## Calculated mean nearest-neighbour distance, density and lattice parameter c for crystals of space group Amm2 that contain phosphorus

The mean nearest-neighbour distance, density and lattice parameter c of 7 crystals of space group Amm2 that contain phosphorus, calculated at the AM05 level with VASP 6.6.1, are listed in the table.

```
crystal   mean nearest-neighbour distance (Å)  density (g/cm³)   c (Å)
TaNb2WP4                               2.4789              9.3  11.330
TaWMo2P4                               2.4394              9.8  11.171
TaRe2WP4                               2.4304             12.6  11.150
TaCr2WP4                               2.3565              9.2  10.920
B4AsP2N                                1.7888              3.8   8.774
HfPN3                                  1.7284              5.9   8.767
TiPN3                                  1.6992              3.2   8.525
```

The largest lattice parameter c is found for TaNb2WP4 (11.330 Å), the smallest for TiPN3 (8.525 Å). No crystal deviates from the common order: the sequence by mean nearest-neighbour distance is the same as the sequence by lattice parameter c.

No conclusion on whether each of these crystals can be made is drawn from these calculations. Some of them exist only as models.